## Longitudinal speed of sound and elastic constant C11 of crystals that contain calcium

The longitudinal speed of sound and elastic constant C11 given here for 15 crystals that contain calcium come from SevenNet-l3i5 calculations in SevenNet 0.13.0. Unlike the other columns, the mean atomic mass comes from the formula alone.

| crystal | structure | longitudinal speed of sound (km/s) | mean atomic mass (u) | C11 (GPa) |
|---|---|---|---|---|
| CaAl2C2 | P-3m1 | 8.970 | 23.6 | 269.6 |
| Ca2ZrTiO6 | P4/mmm | 8.403 | 31.5 | 278.3 |
| Ca2TiMnO6 | Fm-3m | 8.399 | 27.9 | 294.9 |
| CaSc2TiO6 | R3 | 8.080 | 27.4 | 272.6 |
| Ca2TiNbO6 | P4/mmm | 8.044 | 31.7 | 265.8 |
| Ca2MgTeO6 | Fm-3m | 7.277 | 32.8 | 247.6 |
| BaCaZr2O6 | P4/mmm | 6.973 | 45.6 | 302.6 |
| Sr2CaHf3O9 | P4/mmm | 6.397 | 59.7 | 344.7 |
| BaCaHf2O6 | P4/mmm | 6.188 | 63.0 | 326.1 |
| CaNb2PbO6 | P4/mmm | 6.107 | 52.9 | 329.7 |
| CaHf2PbO6 | P4/mmm | 5.799 | 70.0 | 334.4 |
| CaHfO2F2 | R3m | 5.628 | 48.1 | 214.0 |
| Ca3In2 | P4/mbm | 3.583 | 70.0 | 50.1 |
| CaZrAu2Sn2 | R3m | 3.291 | 127.1 | 105.4 |
| Na3CaBiSe4 | P-43m | 3.190 | 70.4 | 40.6 |

A higher mean atomic mass tends to go with a lower longitudinal speed of sound. The tendency fails for BaCaHf2O6 compared with CaHfO2F2: mean atomic mass 63.0 u against 48.1 u, yet longitudinal speed of sound 6.188 km/s against 5.628 km/s, so its longitudinal speed of sound is higher despite its higher mean atomic mass. The same reversal holds for Ca2ZrTiO6 relative to CaSc2TiO6: a higher mean atomic mass (31.5 u against 27.4 u) together with a higher longitudinal speed of sound (8.403 km/s against 8.080 km/s).